Calculated mean nearest-neighbour distance and density of states near the Fermi level of crystals of four elements

The table below gives the mean nearest-neighbour distance and density of states near the Fermi level of 11 crystals of four elements, which I calculated with r2SCAN in the unnamed code.

```
crystal	mean nearest-neighbour distance (Å)	DOS within 0.2 eV of the Fermi level (states/eV per atom)
TiTaMo2Si4 (Pmm2)	2.5530	0.43
CoPtSiGe (Pmc2_1)	2.3478	0.20
WMoSi2Ge2 (Amm2)	2.6213	0.09
Ba2ScHfO6 (Fm-3m)	2.2564	0.73
Ti3NbSi2Ge2 (Pmmm)	2.6064	0.55
Ba2ScTiO6 (Fm-3m)	2.1702	0.68
Al5Co2NiIr2 (P2/m)	2.4914	0.39
Ti3TaSi2Ge2 (Pmmm)	2.6024	0.54
Li2InSbSe4 (I-4m2)	2.7821	0.08
Ba2ScZrO6 (Fm-3m)	2.2686	0.70
Ca2CuCl2O2 (I4/mmm)	2.3196	0.12
```

Where the density of states near the Fermi level is higher, the mean nearest-neighbour distance tends to be smaller. Ti3NbSi2Ge2 and Ca2CuCl2O2 go against this: Ti3NbSi2Ge2 has the higher density of states near the Fermi level of the two (0.55 states/eV per atom against 0.12 states/eV per atom), yet its mean nearest-neighbour distance is larger (2.6064 Å against 2.3196 Å). I see the same kind of exception when comparing Ti3TaSi2Ge2 with CoPtSiGe. The density of states near the Fermi level of Ti3TaSi2Ge2 is higher, 0.54 states/eV per atom against 0.20 states/eV per atom, yet the mean nearest-neighbour distance of Ti3TaSi2Ge2 is larger, 2.6024 Å against 2.3478 Å for CoPtSiGe. Averaged over the 3 crystals that contain barium, the density of states near the Fermi level is 0.70 states/eV per atom. For the rest it is 0.30 states/eV per atom.